For 9 films that contain caesium we compute the band gap, ionisation energy and electron affinity with r2SCAN in GPAW. The table gives the values.

```
crystal            crystal structure                     film  band gap (eV)  ionisation energy (eV)  electron affinity (eV)
CsI(001)                   rock salt                   15.6 Å          4.510                   5.673                    1.16
CsRb2I3(001)                       –  12 Å, Rb at the surface          4.328                   5.827                    1.50
Cs2MgCdBr6(10-10)              P-3m1                   19.7 Å          4.001                   6.109                    2.11
Cs2ZrI6(111)                   Fm-3m                    6.7 Å          2.343                   6.005                    3.66
Cs2TeI6(111)                   Fm-3m                   13.4 Å          1.777                   6.002                    4.23
CsO(010)                        Immm                   12.7 Å          1.641                   2.370                    0.73
Cs2PtBr6(110)                  Fm-3m                   15.6 Å          1.557                   6.649                    5.09
Cs2PtC2(11-20)                 P-3m1                    8.6 Å          0.854                   2.085                    1.23
CsNa2Bi(110)                 Heusler                   11.5 Å          0.448                   2.370                    1.92
```

The table shows a tendency for the ionisation energy to increase with the electron affinity. A comparison of Cs2TeI6(111) and Cs2MgCdBr6(10-10) runs against this tendency. Cs2TeI6(111) has the larger electron affinity of the two (4.23 eV against 2.11 eV), while its ionisation energy (6.002 eV) is lower than that of Cs2MgCdBr6(10-10) (6.109 eV). The electron affinity spans from 0.73 eV for CsO(010) to 5.09 eV for Cs2PtBr6(110).